# Computed maximum gap near the Fermi level and maximum shift of a host atom of point defects in crystals that contain lead

The table lists the maximum gap near the Fermi level and maximum shift of a host atom of 10 point defects in crystals that contain lead, which we calculate with PBE in the unnamed plane-wave code.

| crystal | crystal structure | defect | max. gap near the Fermi level (eV) | max. shift of a host atom (Å) |
|---|---|---|---|---|
| Ba2TiPbO6 | P4mm | Ti interstitial, cell of 31 atoms | 1.3 | 2.89 |
| YTaPb2O6 | Amm2 | Pb vacancy, cell of 29 atoms | 2.5 | 0.69 |
| HfTiPb2O6 | P4mm | O vacancy (next to 1 Hf), cell of 29 atoms | 1.2 | 0.55 |
| Pb3Se2S | Immm | Se-on-Pb antisite (site 2 of 2), cell of 30 atoms | 0.3 | 0.40 |
| SnPb6Se7 | I4/mmm | Pb vacancy (site 2 of 3), cell of 27 atoms | 0.4 | 0.32 |
| ScNbPb2O6 | Amm2 | O vacancy (next to 2 Sc), cell of 29 atoms | 1.7 | 0.20 |
| TaNbAl2Pb4O12 | I4/mmm | O vacancy (next to 1 Al and 1 Nb), cell of 39 atoms | 1.4 | 0.19 |
| BaTi2PbO6 | Imm2 | O vacancy (site 3 of 3), cell of 29 atoms | 1.8 | 0.14 |
| ZrTi2Pb3O9 | Cmm2 | Zr-on-Ti antisite, cell of 30 atoms | 2.4 | 0.14 |
| SnPbTe2 | C2/m | Sn-on-Pb antisite, cell of 32 atoms | 0.3 | 0.07 |

For these crystals, knowing the maximum gap near the Fermi level tells us little about the maximum shift of a host atom. For the 7 crystals that contain oxygen, the mean maximum gap near the Fermi level is 1.8 eV, compared with 0.3 eV for the rest.